# Calculated elastic constant C11, band gap, elastic constant C33 and elastic constant C44 for crystals that contain lithium

We calculated the elastic constant C11, band gap, elastic constant C33 and elastic constant C44 of 10 crystals that contain lithium with PBEsol, using VASP. The results are shown in the table below.

| crystal | structure | C11 (GPa) | band gap (eV) | C33 (GPa) | C44 (GPa) |
|---|---|---|---|---|---|
| LiCSN | P6_3mc | 16.9 | 4.16 | 66.57 | 3.31 |
| LiAsCl6 | R-3 | 26.1 | 1.20 | 41.43 | 7.97 |
| LiTlSe2 | I-42d | 36.7 | 0.85 | 45.26 | 17.08 |
| LiHgAs3O6 | R3 | 41.0 | 2.06 | 60.28 | 7.69 |
| LiCdAgSiSe4 | I-4 | 61.7 | 1.07 | 55.63 | 17.51 |
| LiYTe2 | R-3m | 74.0 | 0.73 | 56.96 | 19.42 |
| CaLiAs | P-6m2 | 106.5 | 0.22 | 101.33 | 16.95 |
| Li2Cu2TeSe | P4mm | 110.3 | 0.72 | 72.29 | 20.14 |
| LiInS2 | I4_1/amd | 120.5 | 0.92 | 80.97 | 34.29 |
| Li2HfN2 | P-3m1 | 389.1 | 1.85 | 204.98 | 114.48 |

Among these crystals, the elastic constant C11 is highest for Li2HfN2, where it reaches 389.1 GPa. It is lowest for LiCSN, at 16.9 GPa. There is a tendency in the table: where the elastic constant C44 is higher, the elastic constant C11 is usually higher as well. It is a tendency, not a strict law, so some crystals may not follow it. We can see an exception when we compare LiCdAgSiSe4 with CaLiAs. LiCdAgSiSe4 has the higher elastic constant C44 (17.51 GPa against 16.95 GPa), and yet its elastic constant C11 of 61.7 GPa is lower than the 106.5 GPa of CaLiAs.

As a rule, band gaps from PBEsol come out smaller than the measured values.